**Values of band gap and maximum atomic spin moment for crystals of space group I-4m2**

Calculations with HSE06, performed in the unnamed code, provide the band gap and maximum atomic spin moment of the 9 crystals of space group I-4m2 shown below. The geometries come from an earlier relaxation with PBE.

```
crystal   band gap (eV)  max. spin moment of an atom (μB)
TiNbO4              0.0                             0.502
TiTaO4              0.0                             0.642
NbRuO4              0.0                             0.646
ErAgSO              0.0                             2.965
NbFeO4              2.8                             4.004
TaFeO4              3.5                             4.010
MnS                 3.4                             4.205
GdErV2O8            0.0                             6.892
GdV2BiO8            4.1                             6.904
```

As a rule, though with some exceptions, the band gap is larger for crystals whose maximum atomic spin moment is larger. Compared with NbFeO4, GdErV2O8 has a larger maximum atomic spin moment (6.892 μB versus 4.004 μB) but a smaller band gap (0.0 eV versus 2.8 eV), contrary to the general pattern. Averaged over the 3 crystals that contain niobium, the maximum atomic spin moment is 1.717 μB. The remaining crystals give a mean of 4.270 μB. Values of the maximum atomic spin moment extend from 6.904 μB in the case of GdV2BiO8 to 0.502 μB in the case of TiNbO4. A similar maximum atomic spin moment, 6.892 μB for GdErV2O8 and 6.904 μB for GdV2BiO8, does not imply a similar band gap here, since the values are 0.0 eV and 4.1 eV.